## Shear modulus, longitudinal speed of sound, formation energy and elastic constant C33 of crystals of two elements

Below are shear modulus, longitudinal speed of sound, formation energy and elastic constant C33 for 17 crystals of two elements. The values were computed with MACE-MPA-0, using MACE.

\begin{tabular}{lrrrrr}
\hline
crystal & structure & shear modulus (GPa) & longitudinal speed of sound (km/s) & formation energy (eV/atom) & C33 (GPa) \\
\hline
Co2Ir & I4/mmm & 137.1 & 5.602 & 0.07 & 372.38 \\
NbAs & I4\_1md & 96.1 & 6.179 & -0.65 & 225.50 \\
CuIr & P3m1 & 95.1 & 4.765 & 0.09 & 347.74 \\
TaC & WC type & 88.8 & 5.513 & -0.27 & 623.53 \\
Fe4Ni & I4/m & 75.9 & 5.980 & 0.03 & 231.40 \\
CuRh & WC type & 73.4 & 5.241 & 0.07 & 300.47 \\
Ni7Si4 & P-6m2 & 60.6 & 6.183 & -0.47 & 287.27 \\
Fe5Ni4 & I4/mmm & 58.9 & 5.451 & -0.01 & 193.98 \\
Al2S3 & R-3c & 48.4 & 7.602 & -1.01 & 172.85 \\
Al3Co & R-3m & 42.0 & 6.110 & -0.17 & 215.51 \\
Zr7Co6 & R-3m & 40.8 & 4.981 & -0.22 & 210.06 \\
SiO2 & P4\_12\_12 & 40.3 & 5.754 & -2.98 & 49.56 \\
MoPb2 & P6\_222 & 30.9 & 2.995 & 0.75 & 166.91 \\
Ge9Pb & R3m & 30.4 & 4.252 & 0.08 & 115.92 \\
LiAu8 & I4/mmm & 22.4 & 3.002 & -0.16 & 135.95 \\
TaCu & WC type & 17.2 & 3.444 & 0.28 & 234.43 \\
CaEu & WC type & 9.8 & 2.755 & 0.00 & 34.62 \\
\hline
\end{tabular}

The table shows a tendency toward a higher elastic constant C33 in crystals with a higher shear modulus. Al2S3 and TaCu depart from this. The shear modulus of Al2S3 is higher (48.4 GPa against 17.2 GPa), but its elastic constant C33 is lower (172.85 GPa against 234.43 GPa). Of the crystals listed, TaC has the highest elastic constant C33 and CaEu the lowest.